### A comparison of density, formation energy and volume per atom across crystals of two elements

The table below lists the density, formation energy and volume per atom of 8 crystals of two elements, as calculated with PET-OMAD-S in UPET. Unlike the other quantities, the mean atomic mass is not calculated but derived from the chemical formula.

```
crystal,structure,density (g/cm³),formation energy (eV/atom),volume per atom (Å³),mean atomic mass (u)
LiCl,CsCl type,2.09,-1.599,16.845,21
GaSb,R-3m,5.53,-0.053,28.765,96
SnSe,rock salt,6.24,-0.445,26.283,99
In2Ag,antifluorite,7.98,-0.030,23.420,113
TiRh,CsCl type,8.67,-0.739,14.431,75
Zr3Bi,P6_3/mmc,9.03,-0.282,22.191,121
Pb3C,Pm,9.12,0.678,28.853,158
TaMo,P4/nmm,14.02,-0.116,16.400,138
```

At the extremes of the table are Pb3C, whose volume per atom of 28.853 Å³ is the largest volume per atom listed, and TiRh, whose volume per atom of 14.431 Å³ is the smallest volume per atom. As a rule, though with some exceptions, the crystals with a higher formation energy are also those with a larger volume per atom. TaMo departs from this trend. Its formation energy is higher than that of SnSe (-0.116 eV/atom against -0.445 eV/atom), yet its volume per atom is smaller (16.400 Å³ against 26.283 Å³).